For 12 crystals that contain sulfur, we calculated the minimum direct gaps with LDA, using Elk. The results are collected in the table. The crystal structures were relaxed beforehand with PBE+D3(BJ), a different method from the one used for these calculations. Keep in mind that the mean atomic mass is given by the formula. It is not an output of the calculations.

| crystal | structure | mean atomic mass (u) | minimum direct gap (eV) |
|---|---|---|---|
| SiS2 | CdI2 type | 30.74 | 1.83 |
| ZrTiS4 | P3m1 | 44.56 | 0.31 |
| Al4Te2SeS | P3m1 | 59.27 | 1.15 |
| SnS2 | I-42d | 60.94 | 1.39 |
| In2S3 | P-3m1 | 65.16 | 0.91 |
| ZrSeS | C2/m | 67.42 | 0.44 |
| ZrHfSeS3 | P3m1 | 74.14 | 1.14 |
| W3MoS8 | P-6m2 | 75.33 | 1.51 |
| SnSeS | P-3m1 | 76.58 | 0.75 |
| HfS2 | P6_3mc | 80.87 | 1.71 |
| HfPtS4 | P2/m | 83.64 | 0.78 |
| Mo2TeSe2S | P3m1 | 84.92 | 0.86 |

The minimum direct gap does not follow the mean atomic mass in any clear way here. On average, the minimum direct gap is 0.63 eV for the 3 crystals that contain zirconium. For the remaining crystals it is 1.21 eV. W3MoS8 and SnSeS have nearly the same mean atomic mass (75.33 u and 76.58 u), but their minimum direct gap differs clearly: 1.51 eV against 0.75 eV. The minimum direct gap ranges from 0.31 eV for ZrTiS4 to 1.83 eV for SiS2.